Ionisation energy and electron affinity for a set of films that contain selenium

Below are 14 films that contain selenium with their ionisation energy and electron affinity. I computed every value in VASP at the LAK level. All structures come from an earlier relaxation with PBEsol, and I used them as they were.

<table>
<tr><th>crystal</th><th>crystal structure</th><th>film</th><th>ionisation energy (eV)</th><th>electron affinity (eV)</th></tr>
<tr><td>Pb2TeSe(11-20)</td><td>R-3m</td><td>6.7 Å</td><td>4.41</td><td>4.392</td></tr>
<tr><td>Ga2Se3(010)</td><td>Cc</td><td>17.5 Å</td><td>5.66</td><td>3.818</td></tr>
<tr><td>ZnCdTeSe(11-20)</td><td>P3m1</td><td>8.5 Å</td><td>5.65</td><td>3.507</td></tr>
<tr><td>YHSe(11-20)</td><td>P-6m2</td><td>9.5 Å</td><td>5.09</td><td>2.966</td></tr>
<tr><td>BiSbTe2Se(010)</td><td>Cm</td><td>8.5 Å</td><td>4.76</td><td>4.133</td></tr>
<tr><td>HgSe(110)</td><td>–</td><td>9 Å, Se at the surface</td><td>5.49</td><td>4.615</td></tr>
<tr><td>Ge2SnTe2Se(010)</td><td>Cm</td><td>8.4 Å</td><td>4.43</td><td>3.937</td></tr>
<tr><td>Cd2SeS(11-20)</td><td>P3m1</td><td>6.3 Å</td><td>6.25</td><td>3.809</td></tr>
<tr><td>Gd2SeO2(0001)</td><td>–</td><td>12 Å, Se at the surface</td><td>6.68</td><td>5.268</td></tr>
<tr><td>ZnHg4Se5(11-20)</td><td>R3m</td><td>4.3 Å</td><td>5.58</td><td>3.992</td></tr>
<tr><td>ScTlSe2(11-20)</td><td>R-3m</td><td>7.8 Å</td><td>5.02</td><td>3.379</td></tr>
<tr><td>PdSeS(010)</td><td>P2_1/c</td><td>5.8 Å</td><td>5.35</td><td>4.621</td></tr>
<tr><td>CdPbTeSe(11-20)</td><td>P3m1</td><td>6.9 Å</td><td>5.13</td><td>3.225</td></tr>
<tr><td>Sn3Se2S(10-10)</td><td>P-3m1</td><td>3.6 Å</td><td>4.37</td><td>4.121</td></tr>
</table>

I find the largest electron affinity for Gd2SeO2(0001) (5.268 eV) and the smallest electron affinity for YHSe(11-20) (2.966 eV). The electron affinity and the ionisation energy do not follow each other in any clear way here. Ge2SnTe2Se(010) and ZnHg4Se5(11-20) have nearly the same electron affinity (3.937 eV and 3.992 eV), but clearly different ionisation energy: 4.43 eV against 5.58 eV.